Using TPSS in VASP, we calculated the minimum direct gaps of 12 crystals that contain magnesium, and the results are listed below. The geometries come from an earlier relaxation with LDA. Mean atomic mass needs no calculation of the crystal. It is fixed by the formula.

| crystal | minimum direct gap (eV) | mean atomic mass (u) |
|---|---|---|
| Mg3ZnO4 (P4/mmm) | 3.976 | 25 |
| Mg3ZnO4 (R-3m) | 3.693 | 25 |
| Mg3ZnO4 (P3m1) | 2.243 | 25 |
| Mg3ZnO4 (Pm-3m) | 3.867 | 25 |
| MgZnO2 (R-3m) | 3.261 | 30 |
| MgZnO2 (P-4m2) | 2.095 | 30 |
| Mg4SnTe2S3 (I4mm) | 0.190 | 57 |
| Mg2IBr3 (P-6m2) | 2.067 | 69 |
| Mg2CdHg2S5 (I-4m2) | 1.171 | 72 |
| MgPbS2 (R3m) | 1.790 | 74 |
| Mg3Cd4HgSe8 (Pm) | 1.117 | 85 |
| Mg2CdHg2Te5 (I-4m2) | 0.833 | 120 |

On the whole, mean atomic mass and minimum direct gap pull in opposite directions here: where the mean atomic mass is higher, the minimum direct gap is usually smaller. Counterexample: MgPbS2, mean atomic mass 74 u, minimum direct gap 1.790 eV, against Mg4SnTe2S3, mean atomic mass 57 u, minimum direct gap 0.190 eV. The mean atomic mass is higher for MgPbS2, the minimum direct gap larger. Of all entries, Mg3ZnO4 (P4/mmm) has the largest minimum direct gap at 3.976 eV, and Mg4SnTe2S3 has the smallest minimum direct gap at 0.190 eV.